Below are density, longitudinal speed of sound and Poisson's ratio of 9 crystals of space group P-43m. They come from SevenNet-l3i5 calculations run in SevenNet 0.13.0. The mean atomic mass is not a result of the calculations. It follows from the formula.

```
crystal   density (g/cm³)  longitudinal speed of sound (km/s)  mean atomic mass (u)  Poisson's ratio
B4PN3                 3.4                                13.6                  14.5           0.2747
Al3BP4                2.5                                 8.3                  27.0           0.3060
Al3InN4               4.4                                 8.1                  31.5           0.2666
CaZn3O4               4.6                                 5.6                  37.5           0.3838
Ga3InN4               6.2                                 6.5                  47.5           0.2928
Mn3BeSe4              4.3                                 4.5                  61.2           0.3958
Be3CdTe4              5.1                                 3.8                  81.2           0.2879
Ga3InSb4              5.4                                 3.1                 101.4           0.2648
Zn3CdTe4              5.5                                 3.4                 102.4           0.3185
```

For the longitudinal speed of sound, Ga3InSb4 marks the low end of the table and B4PN3 the high end. Sorting by the longitudinal speed of sound roughly sorts the crystals by the mean atomic mass in reverse. The tendency does not hold for Ga3InN4 and CaZn3O4. Ga3InN4 has a higher longitudinal speed of sound (6.5 km/s vs. 5.6 km/s). Its mean atomic mass is nonetheless higher (47.5 u vs. 37.5 u). For the 3 crystals that contain nitrogen, the mean longitudinal speed of sound is 9.4 km/s. For the rest it is 4.8 km/s.